## A look at density of states near the Fermi level and Fermi velocity in crystals that contain hafnium

For 9 crystals that contain hafnium, the density of states near the Fermi level and Fermi velocity listed here come from calculations with r2SCAN, carried out in VASP. The structures themselves were not optimized in this step but had already been relaxed with LDA. Unlike the other columns, the mean atomic mass needs no calculation of this kind, since it comes straight from the formula.

\begin{tabular}{lrrr}
\hline
crystal & mean atomic mass (u) & DOS within 0.2 eV of the Fermi level (states/eV per atom) & mean Fermi velocity (×10⁵ m/s) \\
\hline
Hf2CN (R-3m) & 96 & 0.21 & 9.717 \\
HfTiN2 (P4/mmm) & 64 & 0.38 & 7.909 \\
Hf2AsC (R-3m) & 111 & 0.31 & 6.671 \\
HfTa2Fe (P4/mmm) & 149 & 0.75 & 4.284 \\
HfMoAsC (P3m1) & 90 & 0.44 & 3.434 \\
Hf2BC (R-3m) & 95 & 0.36 & 6.353 \\
HfTiGe2 (Amm2) & 93 & 0.37 & 4.401 \\
Zr2HfFe (P4/mmm) & 104 & 0.97 & 3.572 \\
HfTi2Fe (P4/mmm) & 83 & 0.90 & 3.306 \\
\hline
\end{tabular}

Of all the crystals listed, Hf2CN has the highest Fermi velocity, namely 9.717 ×10⁵ m/s, and HfTi2Fe the lowest, namely 3.306 ×10⁵ m/s. Broadly speaking, a higher density of states near the Fermi level goes hand in hand with a lower Fermi velocity in this table. The trend does not always hold. HfTiN2 has a higher density of states near the Fermi level than Hf2BC (0.38 states/eV per atom against 0.36 states/eV per atom), yet its Fermi velocity is higher: 7.909 ×10⁵ m/s compared with 6.353 ×10⁵ m/s. Taken as a group, the 3 crystals that contain iron reach an average Fermi velocity of 3.721 ×10⁵ m/s, whereas the rest average 6.414 ×10⁵ m/s.